**Table of formation energies, crystals that contain silicon**

Calculated values (PBE, Quantum ESPRESSO) of the formation energies are tabulated for 10 crystals that contain silicon. Values of mean atomic mass follow directly from the chemical formula.

<table>
<tr><th>crystal</th><th>structure</th><th>mean atomic mass (u)</th><th>formation energy (eV/atom)</th></tr>
<tr><td>Zr2WMoSi8</td><td>C222</td><td>57.24</td><td>-0.42</td></tr>
<tr><td>Zn4Si2GeSnN8</td><td>P1</td><td>38.82</td><td>-0.40</td></tr>
<tr><td>Hf2WMoSi8</td><td>C222</td><td>71.79</td><td>-0.39</td></tr>
<tr><td>CoPdRu2Si8</td><td>R-3m</td><td>49.35</td><td>-0.30</td></tr>
<tr><td>Ni4PtSi2Ge</td><td>Pmm2</td><td>69.83</td><td>-0.28</td></tr>
<tr><td>TaSi4C5</td><td>Cm</td><td>35.33</td><td>-0.09</td></tr>
<tr><td>PdPt2Mo3Si3</td><td>P3m1</td><td>96.52</td><td>-0.01</td></tr>
<tr><td>WSi2</td><td>Fddd</td><td>80.00</td><td>0.04</td></tr>
<tr><td>Si9Sn2C</td><td>P3</td><td>41.85</td><td>0.15</td></tr>
<tr><td>CoSi</td><td>zinc blende</td><td>43.51</td><td>0.40</td></tr>
</table>

In this set, the formation energy and the mean atomic mass appear unrelated. The formation energy of CoSi, 0.40 eV/atom, is the highest formation energy in the table. At the other end stands Zr2WMoSi8 with -0.42 eV/atom.